### Crystals that contain selenium: formation energy and shear modulus

We look at 7 crystals that contain selenium. Their formation energy and shear modulus were calculated with r2SCAN+rVV10. The code was VASP 6.6.1.

| crystal | structure | formation energy (eV/atom) | shear modulus (GPa) |
|---|---|---|---|
| GeSnTeSe | Pm | -0.215 | 17 |
| Bi2Te2Se | R-3m | -0.341 | 19 |
| SnSe | Pnma | -0.480 | 19 |
| GeSeS | P3m1 | -0.238 | 24 |
| WSnSe2S2 | P3m1 | -0.404 | 27 |
| SnSe | rock salt | -0.452 | 33 |
| WSe2 | P6_3/mmc | -0.607 | 38 |

WSe2 has the highest shear modulus, at 38 GPa. GeSnTeSe has the lowest, at 17 GPa. Compare formation energy and shear modulus. In most cases, the crystal with the higher formation energy has the lower shear modulus. The tendency does not hold for WSnSe2S2 and SnSe (Pnma). The formation energy is -0.404 eV/atom for WSnSe2S2 and -0.480 eV/atom for SnSe (Pnma). The shear modulus is 27 GPa for WSnSe2S2 and 19 GPa for SnSe (Pnma), so higher for WSnSe2S2.